Below are maximum shift of a host atom and density of states near the Fermi level of 9 germanium interstitials in crystals that contain tin, calculated with PBEsol using the unnamed code.

```
crystal,crystal structure,defect,max. shift of a host atom (Å),DOS within 0.4 eV of the Fermi level (states/eV per atom)
SiGe3Sn2,P3m1,"Ge interstitial, cell of 25 atoms",1.66,0.188
SiGe2Sn,Pmn2_1,"Ge interstitial, cell of 33 atoms",0.25,0.234
Ge2Sn3C,P3m1,"Ge interstitial, cell of 25 atoms",0.81,0.279
Si8Ge5Sn,R3m,"Ge interstitial, cell of 43 atoms",1.94,0.148
SiGe6Sn,P3m1,"Ge interstitial, cell of 33 atoms",1.79,0.179
Si4GeSn5,R3m,"Ge interstitial, cell of 31 atoms",2.90,0.365
Si4Ge3SnC2,Cm,"Ge interstitial, cell of 31 atoms",1.48,0.087
GeSnAsP,Cm,"Ge interstitial, cell of 37 atoms",1.01,0.282
Si5Ge5SnC,Pm,"Ge interstitial, cell of 25 atoms",0.79,0.131
```

Density of states near the Fermi level ranges from 0.087 states/eV per atom for the Ge interstitial in Si4Ge3SnC2 up to 0.365 states/eV per atom for the Ge interstitial in Si4GeSn5. Across these crystals, knowing the density of states near the Fermi level says little about the maximum shift of a host atom.